Using PET-MAD-S 1.6 in UPET, I worked out the volume per atom and formation energy for 11 crystals of three elements, and these calculated values make up the table below. The column for mean atomic mass follows from the formula alone and did not need any calculation.

\begin{tabular}{lrrrr}
\hline
crystal & structure & volume per atom (Å³) & formation energy (eV/atom) & mean atomic mass (u) \\
\hline
NaLi2F3 & P2/m & 9.6 & -3.06 & 15.64 \\
Mg3H3N & Pm-3m & 10.4 & -0.54 & 12.85 \\
Hf3Ge3N8 & C2 & 12.4 & -0.91 & 61.82 \\
B3SbAs2 & Cc & 15.1 & 0.06 & 50.67 \\
CaBe2As2 & P-3m1 & 17.7 & -0.76 & 41.59 \\
TaNbSi2 & P-6m2 & 20.8 & 0.11 & 82.51 \\
Na2Ti3Cl8 & R3m & 21.9 & -1.84 & 36.40 \\
Ge4TeS3 & Pm-3m & 21.9 & -0.05 & 64.29 \\
AlGa5As6 & P31m & 22.9 & -0.46 & 68.76 \\
Ge2SnSe3 & P-3m1 & 24.0 & -0.22 & 83.48 \\
BiSbTe4 & P-6m2 & 32.8 & 0.05 & 140.19 \\
\hline
\end{tabular}

The formation energy ranges from −3.06 eV/atom for NaLi2F3 up to 0.11 eV/atom for TaNbSi2. In most cases a higher formation energy goes with a higher mean atomic mass. B3SbAs2 goes against this. Its formation energy is higher than that of AlGa5As6 (0.06 eV/atom against −0.46 eV/atom), yet its mean atomic mass is lower (50.67 u against 68.76 u).